Listed below are 7 films that contain niobium with their density of states near the Fermi level, work function, mean nearest-neighbour distance and surface energy. All values were calculated with PBEsol in the unnamed code.

\begin{tabular}{lrrrrrr}
\hline
crystal & crystal structure & film & DOS within 0.2 eV of the Fermi level (states/eV per atom) & work function (eV) & mean nearest-neighbour distance (Å) & surface energy (J/m²) \\
\hline
Nb4CN(010) & P2\_1/m & 6.2 Å & 0.878 & 3.498 & 2.082 & 3.2 \\
NbGe2(11-20) & P6\_222 & 5.8 Å & 0.733 & 4.215 & 2.619 & 2.0 \\
TaNbN2(11-20) & P-6m2 & 4.4 Å & 0.729 & 4.156 & 2.023 & 2.8 \\
Nb5CN4(110) & I4/m & 9.9 Å & 0.435 & 3.281 & 2.083 & 1.8 \\
TiTa2NbO8(010) & Imm2 & 3.4 Å & 0.412 & 5.125 & 1.949 & 1.1 \\
TiNbC2(110) & P4/mmm & 6.6 Å & 0.239 & 3.762 & 2.130 & 1.7 \\
HfTaNbC3(110) & I4mm & 6.7 Å & 0.225 & 3.415 & 2.170 & 1.7 \\
\hline
\end{tabular}

The surface energy and the density of states near the Fermi level broadly rise together: the crystals with a higher surface energy mostly have a higher density of states near the Fermi level. This does not hold for HfTaNbC3(110) and TiTa2NbO8(010). The surface energy of HfTaNbC3(110) is higher (1.7 J/m² against 1.1 J/m²), but its density of states near the Fermi level is lower, at 0.225 states/eV per atom against 0.412 states/eV per atom.

The mean density of states near the Fermi level is 0.681 states/eV per atom among the 3 crystals that contain nitrogen and 0.402 states/eV per atom among the others. The density of states near the Fermi level is highest for Nb4CN(010) (0.878 states/eV per atom) and lowest for HfTaNbC3(110) (0.225 states/eV per atom).